Here we list 9 crystals of space group P6_3 that contain sulfur together with their lattice parameter c, formation energy, volume per atom and band gap on the k-point mesh. The values are results of PBE calculations that we run in VASP. Gaps under 0.1 eV are given as zero.

| crystal | c (Å) | formation energy (eV/atom) | volume per atom (Å³) | gap on the k-point mesh (eV) |
|---|---|---|---|---|
| Er3VBeS7 | 6.000 | -1.901 | 19.58 | 0.00 |
| Dy3GaCoS7 | 6.172 | -1.757 | 20.19 | 0.00 |
| Sm3CrBeS7 | 6.054 | -1.888 | 20.81 | 1.16 |
| Tb3GaFeS7 | 6.149 | -1.764 | 20.64 | 0.00 |
| Nd3MnAlS7 | 6.138 | -1.933 | 22.21 | 1.15 |
| Sm3GaCoS7 | 6.223 | -1.762 | 21.14 | 0.00 |
| Sm3MnAlS7 | 6.149 | -1.929 | 21.63 | 1.09 |
| Sm3MnGaS7 | 6.163 | -1.839 | 21.72 | 1.08 |
| Er3GaNiS7 | 6.154 | -1.745 | 20.01 | 0.82 |

Er3GaNiS7 shows the highest formation energy in the table, at -1.745 eV/atom, while Nd3MnAlS7 has the lowest, at -1.933 eV/atom. In most cases, a larger lattice parameter c goes together with a higher formation energy. The tendency does not hold for Nd3MnAlS7 and Er3VBeS7. With 6.138 Å against 6.000 Å, Nd3MnAlS7 has the larger lattice parameter c, yet its formation energy (-1.933 eV/atom) is lower than that of Er3VBeS7 (-1.901 eV/atom). The tendency also fails for Sm3GaCoS7 and Er3GaNiS7. Sm3GaCoS7 reaches a larger lattice parameter c than Er3GaNiS7, 6.223 Å against 6.154 Å, and still ends up with a lower formation energy: -1.762 eV/atom compared with -1.745 eV/atom. A mean formation energy of -1.773 eV/atom holds for the 5 crystals that contain gallium, against -1.913 eV/atom for the remaining ones.